Bromine-doped crystals: change in volume per atom and maximum gap near the Fermi level

Here are 11 bromine-doped crystals together with their change in volume per atom and maximum gap near the Fermi level. These values are calculated, not measured: the method is PBEsol, and the program is Quantum ESPRESSO.

```
crystal     crystal structure                                                                defect  change in volume (%)  max. gap near the Fermi level (eV)
KI                  CsCl type                                            Br-doped, cell of 32 atoms                −1.113                                 3.3
K2PtI6                 P4/mnc                                            Br-doped, cell of 36 atoms                −0.533                                 0.8
Cs2TiCl6                Fm-3m                                            Br-doped, cell of 36 atoms                 0.680                                 2.0
NaCl                rock salt                                            Br-doped, cell of 54 atoms                 0.710                                 4.8
TlCl                     Cmcm                                            Br-doped, cell of 24 atoms                 1.006                                 2.1
RbK2Cl3                I4/mmm                                            Br-doped, cell of 30 atoms                 1.190                                 4.9
Cd2SeS                    R3m  Br-doped, +0.5% biaxial strain in the (0001) plane, cell of 28 atoms                 1.736                                 0.5
Zn3Cd3SeS5               P3m1                                            Br-doped, cell of 36 atoms                 2.049                                 0.9
CdZnS2                   P3m1                                            Br-doped, cell of 36 atoms                 2.140                                 1.2
Zn5CdS6                  P3m1                                            Br-doped, cell of 36 atoms                 2.764                                 1.3
SrLaAlO4                 I4mm                                            Br-doped, cell of 35 atoms                 4.132                                 2.9
```

Reading down the change in volume per atom column, Br-doped SrLaAlO4 has the largest value at 4.132 %, and Br-doped KI has the smallest at −1.113 %. The change in volume per atom and the maximum gap near the Fermi level do not seem to follow each other here in any clear way.